Crystals of space group P-3m1, elastic constant C44, transverse speed of sound and density

Below are 13 crystals of space group P-3m1 with their elastic constant C44, transverse speed of sound and density. All values were calculated in SevenNet at the SevenNet-0 level.

| crystal | C44 (GPa) | transverse speed of sound (km/s) | density (g/cm³) |
|---|---|---|---|
| Hf2MoCN2 | 105.6 | 2.47 | 12.0 |
| Cu5Au3Sb8 | 11.5 | 1.14 | 9.2 |
| Mg3As2 | 19.1 | 2.20 | 3.4 |
| Zr2NbCN2 | 126.5 | 3.75 | 7.2 |
| Mg3Bi2 | 13.8 | 1.31 | 5.6 |
| IrRu6 | 36.6 | 1.44 | 13.5 |
| Mg3P2 | 29.5 | 3.54 | 2.3 |
| BaSr2Ti3O9 | 95.9 | 4.31 | 5.3 |
| Ce2YO3 | 80.7 | 2.81 | 7.7 |
| HfTaC2 | 103.2 | 3.16 | 12.9 |
| Fe3Co2Pd | 31.9 | 2.42 | 8.9 |
| CrWMo2N4 | 57.0 | 2.88 | 10.2 |
| Mg3Sb2 | 17.8 | 1.96 | 3.9 |

Of all entries, BaSr2Ti3O9 shows the highest transverse speed of sound (4.31 km/s) and Cu5Au3Sb8 the lowest (1.14 km/s). The transverse speed of sound broadly follows the elastic constant C44: a higher elastic constant C44 usually comes with a higher transverse speed of sound. Compare Hf2MoCN2 with Mg3P2: Hf2MoCN2 has the higher elastic constant C44 (105.6 GPa against 29.5 GPa) but the lower transverse speed of sound (2.47 km/s against 3.54 km/s). In the series Mg3P2 3.54 km/s, Mg3As2 2.20 km/s, Mg3Sb2 1.96 km/s, Mg3Bi2 1.31 km/s, where a single element is exchanged down its group, each step reduces the transverse speed of sound.